# Density of states near the Fermi level and Fermi velocity of crystals of three elements

For 11 crystals of three elements, density of states near the Fermi level and Fermi velocity were calculated with PBE, using CP2K. The table gives the results. Geometries were taken from LDA relaxations done before these calculations. The mean atomic mass is not a calculated result. It follows from the formula.

```
crystal  structure  mean atomic mass (u)  DOS within 0.2 eV of the Fermi level (states/eV per atom)  mean Fermi velocity (×10⁵ m/s)
LiFeS2       P-3m1                  31.7                                                        1.1                           1.669
Au2PtIr      P-6m2                 195.3                                                        1.3                           3.081
TiTaW2        Cmm2                 149.1                                                        1.1                           3.758
RuWN2         P3m1                  78.2                                                        0.6                           3.839
VWN2          Pmm2                  65.7                                                        0.4                           4.071
TiTaSi2       Cmmm                  71.2                                                        0.5                           4.606
NiSnSb2        R3m                 105.2                                                        0.6                           5.807
TiTaGe2       Amm2                  93.5                                                        0.5                           5.904
NbWB2         Amm2                  74.6                                                        0.4                           6.069
TaNbC2        R-3m                  74.5                                                        0.3                           7.663
NbWMo         Fmm2                 124.2                                                        0.5                           8.253
```

- As a rule, where the Fermi velocity is higher, the density of states near the Fermi level is lower.
- The tendency does not always hold. For TiTaGe2, the Fermi velocity is higher than for VWN2 (5.904 ×10⁵ m/s against 4.071 ×10⁵ m/s), and still its density of states near the Fermi level is higher (0.5 states/eV per atom against 0.4 states/eV per atom).
- Averaged over the 3 crystals that contain niobium, the Fermi velocity comes to 7.328 ×10⁵ m/s. Over the others it comes to 4.092 ×10⁵ m/s.
- The Fermi velocity ranges from 1.669 ×10⁵ m/s for LiFeS2 to 8.253 ×10⁵ m/s for NbWMo.